In this example, UPET and PET-OMat-S were used to calculate the shear modulus and elastic constant C33 for 13 crystals of three elements, and the results are collected in the table below.

| crystal | structure | shear modulus (GPa) | C33 (GPa) |
|---|---|---|---|
| AlCoRu | I4mm | 91.8 | 239 |
| ZnGeSb2 | I-42d | 20.9 | 63 |
| ZrWC | P3m1 | 89.8 | 366 |
| Co4NiSi10 | R-3m | 65.8 | 266 |
| Zr2TaN3 | I4/mmm | 108.8 | 483 |
| GaAgSe2 | I-42d | 18.2 | 61 |
| Hg5SeS4 | I-4m2 | 16.6 | 59 |
| LaAuSb2 | P4/nmm | 28.7 | 77 |
| Al2TlP3 | I-4m2 | 37.3 | 98 |
| Cd5Se2S3 | I-4m2 | 16.9 | 62 |
| VCrBi2 | P-3m1 | 31.0 | 96 |
| FeCoNi2 | I-4m2 | 85.6 | 235 |
| Mg7Te5Se2 | R3m | 12.3 | 64 |

The highest elastic constant C33 belongs to Zr2TaN3, at 483 GPa. At the other end sits Hg5SeS4, whose elastic constant C33 of 59 GPa is the lowest in the table. One trend stands out: when the shear modulus is higher, the elastic constant C33 is in most cases higher too. Not every pair follows it. Compare GaAgSe2 and Mg7Te5Se2: the shear modulus of GaAgSe2 is 18.2 GPa, that of Mg7Te5Se2 is 12.3 GPa, but for the elastic constant C33 we find 61 GPa for GaAgSe2 and 64 GPa for Mg7Te5Se2, so the elastic constant C33 of GaAgSe2 is lower. On average, the elastic constant C33 is 62 GPa for the 4 crystals that contain selenium and 214 GPa for the remaining ones.